Tabulated are calculated maximum zone-centre phonon frequency without LO shift and volume per atom (MACE-MPA-0, MACE 0.3.16) for 11 crystals that contain tin. The column of mean atomic mass follows directly from each formula.

| crystal | max. phonon at Γ, no LO shift (cm⁻¹) | mean atomic mass (u) | volume per atom (Å³) |
|---|---|---|---|
| SiSnSb2 (P4/mmm) | 103.19 | 97.6 | 24.147 |
| CuPdSn8 (C222) | 139.83 | 112.0 | 24.643 |
| SrFeSnBi (I4/mmm) | 188.02 | 117.8 | 26.997 |
| NiCu4AgSn2 (Amm2) | 192.19 | 82.3 | 15.023 |
| Hf3SnSe8 (P2) | 195.46 | 107.2 | 25.639 |
| GeSn2C (R3m) | 473.56 | 80.5 | 22.234 |
| LaTiAlSnO6 (F-43m) | 768.70 | 42.8 | 11.681 |
| Si5SnC6 (P3m1) | 838.27 | 27.6 | 11.420 |
| Ti2Ge3SnO9 (P4/mmm) | 840.47 | 38.4 | 12.275 |
| KAlSnO4 (P31c) | 901.59 | 35.5 | 18.457 |
| SiGe2SnO8 (C2) | 988.33 | 35.0 | 16.922 |

A higher mean atomic mass tends to go with a lower maximum zone-centre phonon frequency without LO shift. One departure: SrFeSnBi exceeds SiSnSb2 in mean atomic mass (117.8 u against 97.6 u), while its maximum zone-centre phonon frequency without LO shift of 188.02 cm⁻¹ is higher than the 103.19 cm⁻¹ of SiSnSb2. A further exception is KAlSnO4: its mean atomic mass is higher than that of Si5SnC6 (35.5 u vs. 27.6 u), yet its maximum zone-centre phonon frequency without LO shift is higher (901.59 cm⁻¹ vs. 838.27 cm⁻¹). The maximum zone-centre phonon frequency without LO shift is highest for SiGe2SnO8, at 988.33 cm⁻¹, and lowest for SiSnSb2, at 103.19 cm⁻¹. Calculations of this kind cannot confirm that every crystal here can be made. Some exist only on paper.